## Elastic constant C11, minimum optical phonon frequency and formation energy calculated for crystals of space group I-4m2

The table below lists the elastic constant C11, minimum optical phonon frequency and formation energy of 11 crystals of space group I-4m2. All values were calculated with MACE-MPA-0 in MACE.

| crystal | C11 (GPa) | min. optical phonon at Γ (cm⁻¹) | formation energy (eV/atom) |
|---|---|---|---|
| HfSi2SnO8 | 361 | 136.1 | -2.7898 |
| ScNbSi2O8 | 339 | 144.7 | -2.9857 |
| YNbSi2O8 | 317 | 127.4 | -3.0034 |
| Hf2SiSnO8 | 312 | 57.1 | -2.9111 |
| FeCoPt2 | 278 | 120.1 | -0.1444 |
| LaNbSi2O8 | 268 | 103.2 | -2.9185 |
| TaAl2Cu | 187 | 110.0 | -0.1506 |
| BaFeCoAs2 | 143 | 97.2 | -0.5803 |
| SrNiWAs2 | 114 | 63.6 | -0.4333 |
| GdYSi4 | 109 | 75.8 | -0.5766 |
| Si3GeSn2 | 107 | 72.7 | 0.1259 |

The highest minimum optical phonon frequency in the table belongs to ScNbSi2O8 (144.7 cm⁻¹), and the lowest belongs to Hf2SiSnO8 (57.1 cm⁻¹). In most cases, a higher minimum optical phonon frequency goes together with a higher elastic constant C11. Compare BaFeCoAs2 and Hf2SiSnO8: the minimum optical phonon frequency is higher for BaFeCoAs2 (97.2 cm⁻¹ as opposed to 57.1 cm⁻¹), yet the elastic constant C11 of BaFeCoAs2 is lower, at 143 GPa against 312 GPa. The calculations do not establish that every crystal here can be made, and a few exist only on paper.